### Calculated Debye temperature, Poisson's ratio and density for crystals of space group Pm-3m

Debye temperature, Poisson's ratio and density of 13 crystals of space group Pm-3m, from SevenNet-l3i5 calculations in SevenNet. The mean atomic mass is not calculated but taken from the formula.

| crystal | mean atomic mass (u) | elastic Debye temperature (K) | Poisson's ratio | density (g/cm³) |
|---|---|---|---|---|
| VMn3N | 45.95 | 575 | 0.216 | 7.5 |
| Ca3MgO | 32.11 | 348 | 0.232 | 2.1 |
| Sr3PbO | 97.21 | 202 | 0.249 | 5.7 |
| Sn3PbTe4 | 134.22 | 186 | 0.261 | 6.6 |
| Ca3PbO | 68.69 | 302 | 0.269 | 4.9 |
| LaB6 | 29.11 | 648 | 0.293 | 4.7 |
| MgZn3Se4 | 67.04 | 292 | 0.299 | 5.6 |
| Zr3NbN4 | 52.83 | 573 | 0.304 | 7.3 |
| Ti3InN4 | 39.31 | 659 | 0.317 | 6.2 |
| Ba3PbO | 127.04 | 164 | 0.318 | 6.2 |
| La3ScO | 95.54 | 201 | 0.359 | 6.0 |
| W3SnC | 136.45 | 261 | 0.389 | 14.8 |
| Ta4CN3 | 97.23 | 351 | 0.394 | 14.9 |

Where mean atomic mass is higher, Debye temperature is mostly lower. Ta4CN3 and MgZn3Se4 go against this. Ta4CN3 has the higher mean atomic mass (97.23 u against 67.04 u) but a higher Debye temperature (351 K against 292 K).

Ti3InN4 tops the table in Debye temperature with 659 K, and Ba3PbO comes last with 164 K. For the 4 crystals that contain nitrogen, the mean Debye temperature is 540 K, compared with 289 K for the rest.